Calculated ionisation energy, minimum direct gap and electron affinity for films with (11-20) faces that contain sulfur

All 14 films with (11-20) faces that contain sulfur in the table were calculated in GPAW with PBEsol, and the ionisation energy, minimum direct gap and electron affinity given are the resulting values. Before these calculations, all structures had been relaxed using r2SCAN.

```
crystal           crystal structure    film  ionisation energy (eV)  minimum direct gap (eV)  electron affinity (eV)
Hg2SeS(11-20)                  P3m1   6.4 Å                    5.66                    1.104                     4.6
Hg3TeS2(11-20)                 P3m1   6.6 Å                    5.34                    0.847                     4.5
HgGeS(11-20)                   P3m1   5.3 Å                    5.30                    1.133                     4.2
HgPbS2(11-20)                   R3m   6.1 Å                    5.36                    1.469                     4.0
Hg2TeS(11-20)                   R3m   4.4 Å                    5.24                    1.424                     3.8
ZnHgSeS(11-20)                  R3m   4.0 Å                    5.79                    1.964                     3.8
GeSnSeS(11-20)                  R3m   4.0 Å                    4.71                    1.518                     3.6
Zn2BeSe2S(11-20)               P3m1   9.5 Å                    5.78                    2.360                     3.4
Mg4Se3S(11-20)                P-6m2  11.1 Å                    5.57                    2.193                     3.4
Zn2BeS3(11-20)                 P3m1   7.3 Å                    6.27                    2.994                     3.3
YTlS2(11-20)                   R-3m   4.0 Å                    5.49                    2.430                     3.1
NaYS2(11-20)                   R-3m   7.9 Å                    5.03                    2.368                     2.7
Ca3SeS2(11-20)                P-6m2  10.0 Å                    4.43                    2.062                     2.5
KBiS2(11-20)                   R-3m   8.3 Å                    4.42                    2.031                     2.4
```

A larger electron affinity tends to go with a smaller minimum direct gap, although not in every case. One exception is Zn2BeS3(11-20) against KBiS2(11-20): Zn2BeS3(11-20) has the larger electron affinity (3.3 eV against 2.4 eV), yet its minimum direct gap is larger, at 2.994 eV compared with 2.031 eV.